Table of formation energy, band gap and mean nearest-neighbour distance for crystals that contain sulfur

All values in the following table come from GAM calculations in VASP and give the formation energy, band gap and mean nearest-neighbour distance of 10 crystals that contain sulfur.

| crystal | formation energy (eV/atom) | band gap (eV) | mean nearest-neighbour distance (Å) |
|---|---|---|---|
| SrCa2S3 (P-3m1) | -1.82 | 2.70 | 2.9132 |
| Sc2S3 (C2/m) | -1.47 | 1.38 | 2.5169 |
| Ca2Mg4TeS5 (C2/m) | -1.08 | 1.59 | 2.6712 |
| Mg4Se3S (P-43m) | -0.87 | 2.72 | 2.5356 |
| Mg6Se5S (C2/m) | -0.73 | 1.91 | 2.7042 |
| LiIn2AgS4 (I-4) | -0.60 | 1.68 | 2.5159 |
| In2CuAgS4 (I-4) | -0.37 | 0.48 | 2.4669 |
| Be3CuS4 (P-43m) | -0.30 | 0.00 | 2.1591 |
| Ga2SiS (I-42d) | -0.23 | 1.38 | 2.4343 |
| RuS2 (rutile) | 0.07 | 0.00 | 2.3350 |

SrCa2S3 shows the largest mean nearest-neighbour distance in this set, 2.9132 Å, and Be3CuS4 the smallest, 2.1591 Å. Crystals with a higher formation energy mostly have a smaller mean nearest-neighbour distance, although the trend is not strict. One exception to this is Mg6Se5S, which has a higher formation energy than Sc2S3 (-0.73 eV/atom against -1.47 eV/atom), yet its mean nearest-neighbour distance of 2.7042 Å is larger than the 2.5169 Å of Sc2S3.